## Work function and density of states near the Fermi level of films with (100) faces: calculated values

Calculations with LDA in SIESTA 5.4.2 gave the work function and density of states near the Fermi level of 10 films with (100) faces, which the table reports. Before these calculations, all structures had been relaxed with PBE.

| crystal | crystal structure | film | work function (eV) | DOS within 0.2 eV of the Fermi level (states/eV per atom) |
|---|---|---|---|---|
| GaSn(100) | I-4m2 | 11.1 Å | 4.206 | 0.51 |
| IrSi(100) | Pnma | 8.4 Å | 5.087 | 0.63 |
| ZrCuSiAs(100) | P4/nmm | 5.5 Å | 4.579 | 0.65 |
| TaMoN(100) | P4/nmm | 6.2 Å | 3.741 | 0.70 |
| ZrTiSi2(100) | Pmn2_1 | 3.7 Å | 4.000 | 0.77 |
| MgW(100) | Cmmm | 11.8 Å | 3.255 | 0.77 |
| IrO2(100) | rutile | 6.8 Å | 6.413 | 0.82 |
| TaAl2Ni(100) | I-4m2 | 7.6 Å | 4.051 | 0.84 |
| CoIrSiGe(100) | P2_1 | 9.3 Å | 4.710 | 0.84 |
| Rh4Ru3(100) | C2/m | 8.9 Å | 4.826 | 1.40 |

Ordering the crystals by work function gives no recognisable order in the density of states near the Fermi level.